CP2K 2026.2 calculations with LDA give the effective electron mass, lattice parameter a and effective hole mass of the 6 crystals of space group P-4m2 that contain selenium listed here.

```
crystal     electron mass (mₑ)   a (Å)  hole mass (mₑ)
Zn6Te3SeS2                0.11  4.0527           0.209
CsKMgSe2                  0.40  4.7770           1.247
Zn6Te5Se                  0.09  4.2180           0.187
Zn6Te4SeS                 0.09  4.1392           0.196
MgCdSe2                   0.12  4.2466           0.292
Cd2TeSe                   0.04  4.4221           0.097
```

Extremes of lattice parameter a: CsKMgSe2 at 4.7770 Å and Zn6Te3SeS2 at 4.0527 Å. Here the lattice parameter a does not follow the effective electron mass in any evident way. Crystals that contain zinc (3 in total) average 4.1366 Å in lattice parameter a, the others 4.4819 Å.